### Volume per atom and band gap for a set of crystals that contain lead

Calculated values of volume per atom and band gap are reported here for 16 crystals that contain lead. All calculations used r2SCAN+rVV10 as implemented in the unnamed code.

| crystal | structure | volume per atom (Å³) | band gap (eV) |
|---|---|---|---|
| Zr2Pb2N3F3 | Pmmm | 14.908 | 0.00 |
| HgPbS2 | P-6m2 | 32.081 | 0.00 |
| Si2Ge2PbC | P3m1 | 18.686 | 0.00 |
| Si3Ge2PbC2 | P3m1 | 16.424 | 0.00 |
| LaNbAlPbO6 | P4_2/mmc | 12.052 | 0.00 |
| AgPbSBr | P4/nmm | 34.761 | 0.00 |
| LaNbAlPbO6 | P4/nmm | 12.120 | 0.00 |
| GePbSe2 | P4mm | 26.202 | 0.18 |
| Sn3PbO4 | I4mm | 17.865 | 0.34 |
| ZnPbSe2 | P-6m2 | 30.699 | 0.49 |
| PbSe | I4/mmm | 28.962 | 0.57 |
| PbAs2Te2S2 | R-3m | 25.811 | 0.65 |
| CdPbS2 | P3m1 | 29.366 | 1.36 |
| ZnPb2Br6 | I4/mmm | 28.006 | 1.52 |
| SrPbO2 | P4mm | 17.467 | 1.69 |
| ZnPb2Cl6 | I4/mmm | 23.502 | 2.63 |

The mean band gap is 1.55 eV among the 3 crystals that contain zinc and 0.37 eV among the rest. Within this set, volume per atom does not follow band gap in any clear way.